### Maximum atomic spin moments across a set of crystals of three elements

In VASP, with r2SCAN, the maximum atomic spin moments were calculated for 9 crystals of three elements, and the table reports the results. All calculations start from structures previously relaxed with PBE+U. From the formula alone follows the mean atomic mass, which is therefore not a calculated quantity.

\begin{tabular}{lrrr}
\hline
crystal & structure & max. spin moment of an atom (μB) & mean atomic mass (u) \\
\hline
CrInF5 & Cmcm & 3.78 & 37 \\
Na2NiF5 & C2/m & 2.16 & 25 \\
Na2V3O8 & P4bm & 0.94 & 25 \\
SrCr7O12 & Im-3 & 3.03 & 32 \\
Hf2CoO5 & Cmcm & 2.70 & 62 \\
Li5V8O16 & P-1 & 1.74 & 24 \\
ZnNiF5 & P2\_1/c & 2.19 & 31 \\
Cr2CuF7 & C2/c & 2.86 & 30 \\
Co4OF6 & Ccce & 2.73 & 33 \\
\hline
\end{tabular}

In general, a higher mean atomic mass goes with a larger maximum atomic spin moment in this table. Compare Hf2CoO5 and SrCr7O12. Although the mean atomic mass of Hf2CoO5 is higher (62 u against 32 u), its maximum atomic spin moment (2.70 μB) is smaller than the 3.03 μB of SrCr7O12. Of all entries, CrInF5 shows the largest maximum atomic spin moment and Na2V3O8 the smallest, with 3.78 μB and 0.94 μB respectively.